Elastic constant C12 and electronic permittivity of crystals that contain hydrogen

Below you find the elastic constant C12 and electronic permittivity of 9 crystals that contain hydrogen. None of these values were measured. They were calculated with PBEsol in Quantum ESPRESSO.

| crystal | C12 (GPa) | electronic relative permittivity |
|---|---|---|
| AgHF2 (R-3m) | 40.07 | 2.47 |
| SrPH (R3m) | 27.55 | 7.18 |
| SrAsH (R3m) | 24.44 | 8.10 |
| LiHF2 (R-3m) | 21.43 | 1.93 |
| KHCl2 (I4/mcm) | 15.73 | 2.61 |
| BaLiH3 (cubic perovskite) | 14.85 | 5.32 |
| NaH (rock salt) | 12.42 | 3.26 |
| LiH (rock salt) | 10.46 | 4.70 |
| Cs2PtH6 (Fm-3m) | 10.20 | 2.86 |

The elastic constant C12 and the electronic permittivity do not follow each other in any clear way. Knowing one does not tell you the other in this table.